### Calculated density and minimum direct gap of crystals of space group C222_1

The following entries cover 14 crystals of space group C222_1. Their density and minimum direct gap are calculated values, obtained with r2SCAN in the unnamed plane-wave code.

```
crystal	density (g/cm³)	minimum direct gap (eV)
AlIn2Sb3	5.20	0.668
AlGa2Sb2As	5.01	0.788
AlGa2Sb3	5.06	0.872
Se2C	4.48	1.068
SnSe2	4.27	1.314
GeSe2	4.14	1.575
NaLiIn2Se4	4.02	1.971
SiSe2	3.58	2.314
SnO2	3.66	2.833
NaLiAl2Se4	3.25	3.223
SnSiO4	3.62	3.719
TiO2	1.83	3.803
GeO2	3.58	4.273
CO2	3.11	7.878
```

Crystals with a higher density tend to have a smaller minimum direct gap, although the relation is not strict. One exception is SnSiO4: its density of 3.62 g/cm³ is higher than the 3.58 g/cm³ of SiSe2, but its minimum direct gap, 3.719 eV, is larger than that of SiSe2, 2.314 eV. Among the entries, 5 crystals contain oxygen. Their mean minimum direct gap is 4.501 eV, while that of the others is 1.533 eV.